# Calculated degrees of spin polarisation near the Fermi level of crystals that contain gallium

For 18 crystals that contain gallium we ran r2SCAN calculations in VASP 6.6.1. The table shows the resulting degrees of spin polarisation near the Fermi level. Before running these calculations, we relaxed all structures with PBEsol. We list the mean atomic mass for reference. It is obtained from the formula alone.

\begin{tabular}{lrr}
\hline
crystal & degree of spin polarisation (\%) & mean atomic mass (u) \\
\hline
GaCuSn2O6 (Pmm2) & 72.88 & 46.67 \\
GaCo3 (P6\_3/mmc) & 67.76 & 61.63 \\
GaFe3 (Fm-3m) & 62.78 & 59.31 \\
GaFe2Co (Heusler) & 54.36 & 60.09 \\
GaCoRe2 (Heusler) & 50.31 & 125.27 \\
MnGaNi2 (Heusler) & 48.00 & 60.51 \\
Mn2GaInNi4 (R-3m) & 47.06 & 66.15 \\
MnGaNiPt (F-43m) & 42.51 & 94.61 \\
TbZn2Ga (Heusler) & 38.84 & 89.85 \\
V3Ga (Pm-3n) & 29.69 & 55.64 \\
Ti3Ga (Fm-3m) & 26.09 & 53.33 \\
LaMnGa2 (P4/mmm) & 20.13 & 83.32 \\
CeGa2Pd2 (P4/nmm) & 16.01 & 98.48 \\
Cr2GaAs (P2\_1) & 5.27 & 62.16 \\
CsGaRe2O6 (P4/mmm) & 4.07 & 67.10 \\
MnGaFe (P6\_3/mmc) & 2.04 & 60.17 \\
GaFe6Sn (P4/mmm) & 1.73 & 65.44 \\
Mn3GaC (Pm-3m) & 1.39 & 49.31 \\
\hline
\end{tabular}

Knowing the degree of spin polarisation near the Fermi level of one of these crystals tells you little about its mean atomic mass. Among these crystals, GaCuSn2O6 has the highest degree of spin polarisation near the Fermi level (72.88 %) and Mn3GaC the lowest (1.39 %). Averaged over the 3 crystals that contain cobalt, the degree of spin polarisation near the Fermi level is 57.48 %, compared with 27.90 % for the rest.